### Calculated distance to the site's neighbours, substitution energy and change in volume per atom of molybdenum-doped crystals

We calculated the distance to the site's neighbours, substitution energy and change in volume per atom of 8 molybdenum-doped crystals. The calculations used PET-MAD-S 1.6 and were run in UPET 0.3.1.

```
crystal,crystal structure,defect,mean distance to neighbours (Å),substitution energy (eV),change in volume (%)
WSi2,I4/mmm,"Mo-doped, cell of 27 atoms",2.6031,-0.4,-0.1
Ti3Se4,P6_3/m,"Mo-doped, cell of 28 atoms",2.5993,2.1,-1.0
Hf3NbN4,Pm-3m,"Mo-doped, cell of 32 atoms",2.2533,2.9,-0.9
K2NbBiO6,Fm-3m,"Mo-doped, cell of 40 atoms",1.9111,2.4,0.3
TiSi,Cmmm,"Mo-doped, cell of 32 atoms",2.7279,1.0,-0.1
V3Si,Pm-3n,"Mo-doped, cell of 32 atoms",2.7414,0.0,0.6
TaNb2CN2,P3m1,"Mo-doped, cell of 24 atoms",2.1934,1.6,-0.7
ZrHfTi2N4,I4/mmm,"Mo-doped, cell of 32 atoms",2.1959,3.1,-1.2
```

At the top of the range in distance to the site's neighbours is Mo-doped V3Si, with 2.7414 Å. At the bottom is Mo-doped K2NbBiO6, with 1.9111 Å. As a tendency, the distance to the site's neighbours is smaller in crystals whose substitution energy is higher. Mo-doped Hf3NbN4 and Mo-doped TaNb2CN2 go against this. Mo-doped Hf3NbN4 has a higher substitution energy (2.9 eV against 1.6 eV), yet its distance to the site's neighbours is larger (2.2533 Å against 2.1934 Å). Each defect is neutral. Its energy is given for atoms exchanged with the pure elements.